Crystals that contain palladium and their calculated volume per atom, density and formation energy

Calculated values of the volume per atom, density and formation energy are reported for 12 crystals that contain palladium. GPAW was used throughout, with PBEsol as the method. No calculation is involved in the mean atomic mass, which is fixed by the formula of each compound.

```
crystal       structure  volume per atom (Å³)  density (g/cm³)  formation energy (eV/atom)  mean atomic mass (u)
Au3Pd2Ir           C2/m                 15.80            17.45                       0.143                166.00
PdIrGe         P6_3/mmc                 14.32            14.35                      −0.118                123.76
PdPtGe2          Pmc2_1                 16.01            11.58                      −0.519                111.69
AgPd2Sn2           P3m1                 19.06             9.72                      −0.395                111.63
AgPd2Sn         Heusler                 16.33            11.17                      −0.413                109.86
Zn4AuPd2Pt         Pmmm                 14.18            12.68                      −0.486                108.30
PdPtSiGe             Pm                 15.41            10.84                      −0.589                100.55
Pd3PtSi2Ge2      Cmc2_1                 15.29             9.72                      −0.577                 89.47
AlPd2Ge            C222                 15.15             8.56                      −0.445                 78.11
Ni3Pd2IrSi3        Amm2                 12.33             9.95                      −0.635                 73.93
Ni3PdGe4             Pm                 13.83             8.60                      −0.398                 71.63
Co2NiPdSi3Ge         Pm                 12.67             7.21                      −0.542                 54.98
```

A tendency for the mean atomic mass to be higher in crystals whose volume per atom is larger can be seen in the table. This tendency does not hold for AgPd2Sn2 and Au3Pd2Ir. Although AgPd2Sn2 has the larger volume per atom of the two (19.06 Å³ against 15.80 Å³), its mean atomic mass, 111.63 u, is lower than that of Au3Pd2Ir, 166.00 u. For Au3Pd2Ir and PdPtGe2, the volume per atom is practically identical, at 15.80 Å³ and 16.01 Å³, whereas the mean atomic mass differs markedly, at 166.00 u and 111.69 u.

It should be kept in mind that such calculations give no indication of whether every one of these crystals can be synthesized. Some are known only on paper.